For 8 point defects in crystals that contain tin, the outward shift of the neighbours, maximum shift of a host atom and density of states near the Fermi level given here were obtained from calculations with PBEsol, performed in the unnamed plane-wave code.

| crystal | crystal structure | defect | mean outward shift of neighbours (Å) | max. shift of a host atom (Å) | DOS within 0.4 eV of the Fermi level (states/eV per atom) |
|---|---|---|---|---|---|
| Co3Sn2S2 | R-3m | S-on-Co antisite, cell of 28 atoms | 0.484 | 0.553 | 0.6 |
| Si4Ge3Sn4C5 | Pm | Si vacancy (site 2 of 4), cell of 31 atoms | 0.080 | 2.106 | 0.2 |
| In5Sn | R32 | In vacancy (next to 10 In and 2 Sn), +2% biaxial strain in the (0001) plane, cell of 23 atoms | -0.051 | 0.138 | 0.5 |
| Si3GeSn | R3m | Si vacancy (site 1 of 6), cell of 29 atoms | -0.520 | 1.610 | 0.2 |
| SiSn | Ama2 | Sn vacancy (next to 2 Si and 2 Sn), cell of 47 atoms | -0.164 | 0.840 | 0.4 |
| TaSn2SeS5 | – | Sn vacancy, sheet, cell of 35 atoms | 0.168 | 0.515 | 0.1 |
| La5Sn3 | P6_3/mcm | Sn vacancy, cell of 31 atoms | -0.038 | 0.222 | 1.2 |
| Si2Ge7Sn | R3m | Ge-on-Sn antisite, cell of 40 atoms | -0.126 | 0.154 | 0.1 |

A comparison of averages gives a mean density of states near the Fermi level of 0.2 states/eV per atom for the 3 crystals that contain germanium, against 0.6 states/eV per atom for all other entries. Within this table, the outward shift of the neighbours and the density of states near the Fermi level show no clear relation to each other.